## Crystals of space group Pbam: formation energy and maximum atomic spin moment

For 11 crystals of space group Pbam, the formation energy and maximum atomic spin moment given here were computed at the PBE+U level using VASP 6.6.1. The mean atomic mass requires no calculation beyond the chemical formula of each crystal.

```json
[
  {"crystal": "Sr2Mn2O5", "formation energy (eV/atom)": -2.58, "max. spin moment of an atom (μB)": 3.8, "mean atomic mass (u)": 40.6},
  {"crystal": "RbMnOF3", "formation energy (eV/atom)": -2.45, "max. spin moment of an atom (μB)": 3.7, "mean atomic mass (u)": 35.6},
  {"crystal": "Cr2Ga2In2O9", "formation energy (eV/atom)": -2.05, "max. spin moment of an atom (μB)": 2.9, "mean atomic mass (u)": 41.1},
  {"crystal": "Al2Ni2Bi2O9", "formation energy (eV/atom)": -2.00, "max. spin moment of an atom (μB)": 1.3, "mean atomic mass (u)": 48.9},
  {"crystal": "Ga2Fe2Bi2O9", "formation energy (eV/atom)": -1.88, "max. spin moment of an atom (μB)": 4.3, "mean atomic mass (u)": 54.2},
  {"crystal": "Ga2Co2Bi2O9", "formation energy (eV/atom)": -1.73, "max. spin moment of an atom (μB)": 0.0, "mean atomic mass (u)": 54.6},
  {"crystal": "Gd2Pt3Ge2", "formation energy (eV/atom)": -1.02, "max. spin moment of an atom (μB)": 6.9, "mean atomic mass (u)": 149.3},
  {"crystal": "GdCoB4", "formation energy (eV/atom)": -0.53, "max. spin moment of an atom (μB)": 6.9, "mean atomic mass (u)": 43.2},
  {"crystal": "GdOsB4", "formation energy (eV/atom)": -0.53, "max. spin moment of an atom (μB)": 6.9, "mean atomic mass (u)": 65.1},
  {"crystal": "Eu2GaNi2", "formation energy (eV/atom)": -0.18, "max. spin moment of an atom (μB)": 6.7, "mean atomic mass (u)": 98.2},
  {"crystal": "GdRuC4", "formation energy (eV/atom)": 0.55, "max. spin moment of an atom (μB)": 6.9, "mean atomic mass (u)": 51.1}
]
```

The formation energies and maximum atomic spin moments broadly follow each other: where the formation energy is higher, the maximum atomic spin moment is mostly larger too. A case that does not fit is the comparison of Ga2Co2Bi2O9 (formation energy -1.73 eV/atom, maximum atomic spin moment 0.0 μB) with Sr2Mn2O5 (formation energy -2.58 eV/atom, maximum atomic spin moment 3.8 μB), where the higher formation energy is accompanied by a smaller maximum atomic spin moment.

Likewise, Eu2GaNi2 has a higher formation energy than Gd2Pt3Ge2 (-0.18 eV/atom and -1.02 eV/atom, respectively), but a smaller maximum atomic spin moment (6.7 μB and 6.9 μB). Splitting the table by whether the crystals contain oxygen gives mean maximum atomic spin moments of 2.7 μB for those 6 and 6.9 μB for the rest.